We calculated the maximum atomic spin moment, formation energy and volume per atom of 16 crystals of three elements with PBE+U in VASP, and the results are listed below. The mean atomic mass is included for reference and follows from the formula alone.

| crystal | structure | max. spin moment of an atom (μB) | formation energy (eV/atom) | volume per atom (Å³) | mean atomic mass (u) |
|---|---|---|---|---|---|
| Li3CrF6 | P-4n2 | 2.92 | -3.14 | 10.42 | 18.7 |
| CrP2O7 | P2_1 | 2.21 | -2.46 | 12.96 | 22.6 |
| Mg3Ni2O6 | R-3c | 1.75 | -1.94 | 10.00 | 26.0 |
| V2OF5 | P3_2 | 1.85 | -3.06 | 13.78 | 26.6 |
| MgCr4O7 | C2/c | 3.01 | -2.17 | 13.49 | 28.7 |
| VGaO4 | P3_121 | 0.00 | -2.31 | 17.17 | 30.8 |
| Co5NiO8 | R3m | 2.65 | -1.35 | 9.62 | 34.4 |
| ZrMn6O8 | R-3m | 4.59 | -2.29 | 12.31 | 36.6 |
| CdCoF4 | I4_1/a | 2.79 | -2.40 | 12.95 | 41.2 |
| RbMnO2 | P1 | 3.83 | -1.93 | 18.10 | 43.1 |
| Rb3GdCl6 | Fm-3m | 6.85 | -2.47 | 38.75 | 62.6 |
| Eu3Fe2O5 | C2/m | 6.71 | -2.44 | 14.89 | 64.8 |
| EuSc2Se4 | Pnma | 6.73 | -2.09 | 24.90 | 79.7 |
| Gd2CoGe2 | C2/m | 7.05 | -0.70 | 20.53 | 103.7 |
| Eu4Au7Sn9 | P-4m2 | 6.75 | -0.52 | 26.32 | 152.8 |
| Gd3Pt7B2 | R-3m | 6.93 | -0.89 | 16.92 | 154.9 |

The maximum atomic spin moment and the mean atomic mass mostly go up together in this table: a larger maximum atomic spin moment usually comes with a higher mean atomic mass. Not every crystal fits, though. Li3CrF6 has a larger maximum atomic spin moment than VGaO4 (2.92 μB against 0.00 μB), yet a lower mean atomic mass (18.7 u against 30.8 u). The maximum atomic spin moment of Rb3GdCl6, 6.85 μB, is very close to that of Eu4Au7Sn9, 6.75 μB. Their mean atomic mass is not: 62.6 u for Rb3GdCl6 and 152.8 u for Eu4Au7Sn9. The maximum atomic spin moment ranges from 0.00 μB for VGaO4 up to 7.05 μB for Gd2CoGe2.